Results for crystals that contain oxygen: band gaps

This table holds calculated band gaps for 8 crystals that contain oxygen, obtained with PBE in VASP 6.6.1. All structures had first been relaxed with PBEsol. The mean atomic mass was not a calculated result but followed from the formula.

```
crystal     structure  band gap (eV)  mean atomic mass (u)
ZrHfTi2O8        Pmm2            2.3                    41
ScNbO4           P2_1            2.7                    34
SrCaRu2O6      P4/mmm            0.0                    43
TiO2           P3_221            3.4                    27
HfTi3Se5O3       Pmm2            0.0                    64
TiSn3O8          P3m1            2.4                    44
ZrWO5              Pm            0.8                    51
MgTiGeO5         Amm2            2.7                    28
```

A larger band gap tended to go with a lower mean atomic mass. ZrWO5 and SrCaRu2O6 went against this. ZrWO5 had the larger band gap, 0.8 eV against 0.0 eV, but its mean atomic mass, 51 u, was higher than the 43 u of SrCaRu2O6. These calculations did not show whether all of these crystals can be made, and some exist only on paper.